The table below lists the volume per atom and density of 10 crystals of space group P6/mmm, calculated with revPBE in VASP 6.6.1. The mean atomic mass is derived from the formula alone and does not come from the calculations.

```
crystal  volume per atom (Å³)  mean atomic mass (u)  density (g/cm³)
Pd                       15.9                   106             11.1
TlBi2                    33.4                   207             10.3
Lu                       30.1                   175              9.6
Co                       10.7                    59              9.1
Ni                       11.4                    59              8.6
Cu                       12.6                    64              8.4
Ge                       19.8                    73              6.1
Se                       21.9                    79              6.0
B                         6.8                    11              2.7
Rb                      100.3                    85              1.4
```

On the whole, the volume per atom is larger where the mean atomic mass is higher, though the tendency is not strict. Pd and Se run against this tendency. Pd has the higher mean atomic mass of the two (106 u against 79 u), yet its volume per atom is smaller (15.9 Å³ against 21.9 Å³). The volume per atom ranges from 6.8 Å³ for B to 100.3 Å³ for Rb.